The data cover 15 crystals that contain fluorine. Their band gaps were computed in FLEUR at the WC level. Before these calculations, all structures were relaxed with r2SCAN. Unlike the other columns, the mean atomic mass is fixed by the formula.

| crystal | mean atomic mass (u) | band gap (eV) |
|---|---|---|
| Li2NbF6 (P-31m) | 24.5 | 0.00 |
| BaAlGeF (P4/nmm) | 64.0 | 0.00 |
| InCuNF (P3m1) | 52.8 | 0.00 |
| GaH2F (P4/mmm) | 22.7 | 0.00 |
| InH2F (P4/mmm) | 34.0 | 0.00 |
| CuBiNF (P3m1) | 76.4 | 0.45 |
| ScCuNF (P3m1) | 35.4 | 0.82 |
| BaCdAsF (P4/nmm) | 85.9 | 0.90 |
| TaO2F (P4/mmm) | 58.0 | 1.55 |
| BaTiF6 (R-3m) | 37.4 | 4.54 |
| NaCaF3 (cubic perovskite) | 24.0 | 5.20 |
| Rb2GeF6 (Fm-3m) | 39.7 | 6.39 |
| CsMgF3 (cubic perovskite) | 42.8 | 6.87 |
| Li2HfF6 (P-31m) | 34.0 | 7.56 |
| RbPF6 (R-3) | 28.8 | 7.65 |

These data show no clear dependence of the mean atomic mass on the band gap. For the 3 crystals that contain copper, the band gap averages 0.42 eV. For all others it averages 3.39 eV.